We start from 10 crystals of space group P3m1 that contain sulfur. For each of them the table gives the minimum direct gap, effective electron mass and lattice parameter a, calculated at the rev-vdW-DF2 level with Quantum ESPRESSO.

```
crystal      minimum direct gap (eV)  electron mass (mₑ)   a (Å)
ZrSO                           2.070                1.26  3.4677
WMo2Se2S4                      0.951                0.65  3.2155
Zr3Hf2Se3S7                    0.950                0.64  3.6792
PtSnS4                         1.397                0.54  3.6207
AlSiPS                         1.949                0.50  3.5703
HfSnSeS3                       1.414                0.43  3.6844
W4Te2Se3S3                     0.860                0.43  3.3076
Sn2SeS3                        0.967                0.34  3.7393
GeBi2Sb2S7                     0.449                0.21  3.9498
HgPbS2                         0.757                0.18  4.2320
```

Compare the effective electron mass with the lattice parameter a: where the first is larger, the second is usually smaller. Zr3Hf2Se3S7 and W4Te2Se3S3 go against this. The effective electron mass is larger for Zr3Hf2Se3S7 (0.64 mₑ) than for W4Te2Se3S3 (0.43 mₑ), whereas the lattice parameter a of Zr3Hf2Se3S7, 3.6792 Å, is larger than that of W4Te2Se3S3, 3.3076 Å. Of the crystals in the table, ZrSO has the largest effective electron mass, 1.26 mₑ, and HgPbS2 has the smallest, 0.18 mₑ.